Calculated volume per atom and lattice parameter c of crystals of space group P3m1 that contain hydrogen

For 9 crystals of space group P3m1 that contain hydrogen, the volume per atom and lattice parameter c listed here were obtained from calculations with MACE-MPA-0, carried out in MACE 0.3.16.

| crystal | volume per atom (Å³) | c (Å) |
|---|---|---|
| BaGaSnH | 24.3 | 5.3531 |
| GaGePbH | 20.2 | 5.2201 |
| BaAlSiH | 20.9 | 5.1167 |
| SrGaSnH | 21.9 | 5.1019 |
| CaGaSnH | 20.3 | 4.9440 |
| GaSnPbH | 21.8 | 4.9113 |
| CaCdSnH2 | 18.0 | 4.8021 |
| KLaMgH6 | 11.7 | 4.1756 |
| KLuZnH6 | 10.1 | 4.0471 |

The values of lattice parameter c lie between 4.0471 Å, found for KLuZnH6, and 5.3531 Å, found for BaGaSnH. Taken as a whole, the table shows a larger lattice parameter c for crystals whose volume per atom is larger. The tendency does not hold for GaSnPbH and GaGePbH. With a volume per atom of 21.8 Å³, GaSnPbH lies above GaGePbH at 20.2 Å³, yet the lattice parameter c of GaSnPbH is smaller, with 4.9113 Å against 5.2201 Å. The lattice parameter c increases at every step of the series CaGaSnH 4.9440 Å, SrGaSnH 5.1019 Å, BaGaSnH 5.3531 Å, in which a single element is replaced by the next one down its group. Of the crystals listed, 5 contain gallium. Their mean lattice parameter c is 5.1061 Å, compared with 4.5354 Å for the others.